Results for films with (110) faces: maximum atomic spin moment, work function and density of states near the Fermi level

The maximum atomic spin moment, work function and density of states near the Fermi level of 7 films with (110) faces follow, all computed in SIESTA with AM05. The geometries are those relaxed beforehand with PBE.

\begin{tabular}{lrrrrr}
\hline
crystal & crystal structure & film & max. spin moment of an atom (μB) & work function (eV) & DOS within 0.2 eV of the Fermi level (states/eV per atom) \\
\hline
Fe2NiRu(110) & P4/mmm & 6.3 Å & 3.01 & 4.70 & 1.71 \\
FeNi2(110) & I4/mmm & 5.3 Å & 3.00 & 4.45 & 1.23 \\
MnGa(110) & P4/mmm & 7.7 Å & 3.14 & 4.33 & 0.92 \\
Fe5Ni4Pt(110) & Pmmm & 8.4 Å & 2.97 & 4.79 & 0.92 \\
Fe2CoNi(110) & P4/mmm & 8.2 Å & 2.92 & 4.45 & 0.84 \\
Mn3Zn2Al(110) & P4/mmm & 5.8 Å & 3.68 & 3.88 & 0.78 \\
FePd(110) & P4/mmm & 3.8 Å & 3.12 & 4.43 & 1.10 \\
\hline
\end{tabular}

The maximum atomic spin moment ranges from 2.92 μB for Fe2CoNi(110) to 3.68 μB for Mn3Zn2Al(110). As a rule, where the maximum atomic spin moment is larger, the work function is smaller. Compare Fe2NiRu(110) with Fe2CoNi(110): the maximum atomic spin moment of Fe2NiRu(110) is larger at 3.01 μB (against 2.92 μB), but its work function of 4.70 eV is larger than the 4.45 eV of Fe2CoNi(110).